Defect formation energy and maximum gap near the Fermi level for a set of gallium vacancies

This table contains calculated values of defect formation energy and maximum gap near the Fermi level for 20 gallium vacancies. All calculations were done in GPAW 26.7.0 using PBEsol.

| crystal | crystal structure | defect | defect formation energy (eV) | max. gap near the Fermi level (eV) |
|---|---|---|---|---|
| AgGaS2 | I-42d | Ga vacancy, cell of 31 atoms | 4.19 | 0.95 |
| GaTe | – | Ga vacancy (site 3 of 3), sheet, cell of 35 atoms | 2.05 | 0.56 |
| AlGaInAs3 | Imm2 | Ga vacancy, cell of 29 atoms | 3.45 | 0.50 |
| GaSe | – | Ga vacancy (site 1 of 3), sheet, cell of 35 atoms | 2.32 | 1.33 |
| GaInTeSe | – | Ga vacancy, sheet, cell of 35 atoms | 1.22 | 0.41 |
| GaCuSe2 | I-42d | Ga vacancy, cell of 31 atoms | 2.35 | 0.31 |
| GaAlAs2 | R3m | Ga vacancy, cell of 27 atoms | 3.58 | 0.82 |
| GaAs | zinc blende | Ga vacancy, cell of 53 atoms | 2.41 | 0.32 |
| Ga2CuAgSe4 | I-4 | Ga vacancy (site 2 of 2), cell of 31 atoms | 2.75 | 0.31 |
| Ga2CdSe4 | I-4 | Ga vacancy (site 1 of 2), cell of 34 atoms | 3.35 | 0.24 |
| AlGa2Sb2As | Imm2 | Ga vacancy (next to 2 As and 2 Sb), cell of 29 atoms | 2.38 | 0.21 |
| AlGa5Se3S3 | – | Ga vacancy (next to 1 Al, 2 S and 1 Se), sheet, cell of 35 atoms | 2.27 | 1.76 |
| Ga3Te2Se | – | Ga vacancy (site 6 of 6), sheet, cell of 35 atoms | 2.72 | 0.62 |
| Al2GaSb3 | P3m1 | Ga vacancy, cell of 23 atoms | 2.21 | 0.56 |
| Ga5CuSe8 | P-42m | Ga vacancy (site 2 of 2), cell of 27 atoms | 2.73 | 0.76 |
| Ga8Se5S3 | – | Ga vacancy (site 1 of 8), sheet, cell of 31 atoms | 2.64 | 1.63 |
| GaS | – | Ga vacancy, sheet, cell of 35 atoms | 1.74 | 2.02 |
| GaP | R-3m | Ga vacancy, cell of 27 atoms | 2.89 | 0.25 |
| GaInSeS | – | Ga vacancy, sheet, cell of 35 atoms | 2.43 | 1.53 |
| Ga4TeSeS2 | – | Ga vacancy (next to 1 Ga, 2 S and 1 Se), sheet, cell of 31 atoms | 2.68 | 1.47 |

The largest maximum gap near the Fermi level in the table is that of the Ga vacancy in GaS, 2.02 eV, and the smallest is that of the Ga vacancy in AlGa2Sb2As, 0.21 eV. The values show no clear connection between defect formation energy and maximum gap near the Fermi level. Separating the 6 crystals that contain sulfur from the others gives mean maximum gaps near the Fermi level of 1.56 eV and 0.51 eV, respectively. Although the Ga vacancy in Ga3Te2Se and the Ga vacancy in Ga4TeSeS2 are close in defect formation energy, at 2.72 eV and 2.68 eV, their maximum gap near the Fermi level values of 0.62 eV and 1.47 eV are clearly different. The defect energies refer to neutral defects, with atoms exchanged with the pure elements.